The table lists 16 crystals that contain carbon together with their volume per atom and density, calculated with PBE in VASP. The mean atomic mass is determined by the formula alone and requires no calculation.

| crystal | mean atomic mass (u) | volume per atom (Å³) | density (g/cm³) |
|---|---|---|---|
| W2C (cubic Laves) | 126.56 | 16.2 | 13.0 |
| Pt2C3 (R-3c) | 85.24 | 11.6 | 12.2 |
| HfC (zinc blende) | 95.25 | 16.0 | 9.9 |
| Hf2C (P4/mmm) | 123.00 | 21.0 | 9.7 |
| RuC2 (P6/mmm) | 41.70 | 9.6 | 7.2 |
| SbC (P4/mmm) | 66.89 | 15.5 | 7.2 |
| PdC3 (Im-3m) | 35.61 | 8.8 | 6.7 |
| Ti2RuC3 (Immm) | 38.81 | 10.0 | 6.4 |
| SnC3 (R3m) | 38.69 | 11.1 | 5.8 |
| ReC6 (Im-3m) | 36.90 | 11.2 | 5.5 |
| FeC3 (Cu3Au type) | 22.97 | 7.4 | 5.2 |
| TiC (WC type) | 29.94 | 10.8 | 4.6 |
| SiC (Ibam) | 20.05 | 10.9 | 3.0 |
| B5C (P6/mmm) | 11.01 | 6.9 | 2.6 |
| Si7C (P-43m) | 26.08 | 17.5 | 2.5 |
| Na2C3 (P321) | 16.40 | 25.7 | 1.1 |

With respect to the density, the extremes are W2C at 13.0 g/cm³ and Na2C3 at 1.1 g/cm³. Crystals with a higher density tend to have a higher mean atomic mass as well. An exception is Pt2C3 compared with Hf2C. Although Pt2C3 has the higher density, 12.2 g/cm³ against 9.7 g/cm³, its mean atomic mass of 85.24 u is lower than the 123.00 u of Hf2C. Comparing Hf2C with Pt2C3, the heavier atoms of Hf2C would raise its density, but its volume per atom of 21.0 Å³, compared with 11.6 Å³, lowers it by more. The lower density of Hf2C results from this alone. The tendency is also violated by PdC3 relative to SnC3. With 6.7 g/cm³, the density of PdC3 is higher than the 5.8 g/cm³ of SnC3, whereas the mean atomic mass of PdC3 is lower, at 35.61 u against 38.69 u. That SnC3 is less dense than PdC3, even with heavier atoms, is explained by the volumes per atom: 11.1 Å³ for SnC3 and 8.8 Å³ for PdC3.